Results for crystals of three elements: mean nearest-neighbour distance, maximum zone-centre phonon frequency without LO shift and density

The table lists the mean nearest-neighbour distance, maximum zone-centre phonon frequency without LO shift and density of 14 crystals of three elements, calculated with MACE-MPA-0 in MACE.

```
crystal,mean nearest-neighbour distance (Å),"max. phonon at Γ, no LO shift (cm⁻¹)",density (g/cm³)
GaAuBi2 (P4/mmm),3.203,86.6,11.297
Sn2TeS (P4/mmm),3.076,110.1,5.659
AlGaBi2 (Cm),2.769,245.7,6.478
TaRu2Ge (P4/mmm),2.667,225.6,12.733
LaClO (P4/nmm),2.644,439.0,5.385
Si4Ge3Sn3 (Imm2),2.492,355.7,4.521
Al4NiCu (P4/mmm),2.480,361.4,4.041
Co2Ni2Cu (R-3m),2.467,270.5,8.937
HfSiGe2 (P3m1),2.466,347.8,6.123
MgTiS3 (P1),2.381,418.6,2.773
Au2SeO2 (I4/mmm),2.346,456.1,12.070
BaNb2O6 (P4/mmm),2.100,820.8,5.219
LiTaO3 (R-3c),2.000,898.5,7.154
VRuN2 (P-6),1.970,447.5,7.646
```

The density and the maximum zone-centre phonon frequency without LO shift appear to be unrelated for the crystals listed here.